# Computed effective hole mass and band gap for crystals of three elements

We calculated the effective hole mass and band gap of 7 crystals of three elements. The method was PBE. The calculations ran in Quantum ESPRESSO 7.5. Structure relaxation was done separately, with PBE+D3(BJ). The column with the mean atomic mass needs no calculation. The formula determines it.

| crystal | structure | hole mass (mₑ) | mean atomic mass (u) | band gap (eV) |
|---|---|---|---|---|
| MoTeSe | P-6m2 | 0.8 | 100.8 | 0.57 |
| Ir2Br5Cl | Amm2 | 2.8 | 102.4 | 1.15 |
| CdSnO2 | P4mm | 0.7 | 65.8 | 0.54 |
| ZrHfS4 | P2/m | 0.6 | 66.3 | 0.72 |
| Sb2Br5Cl | Amm2 | 1.4 | 84.8 | 2.83 |
| Zn2SO4 | P2/c | 0.7 | 32.4 | 2.52 |
| Al2SeS | R3m | 0.5 | 41.2 | 1.24 |

Compare the mean atomic mass with the band gap. No clear pattern appears. The largest band gap in the table belongs to Sb2Br5Cl, at 2.83 eV. The smallest belongs to CdSnO2, at 0.54 eV.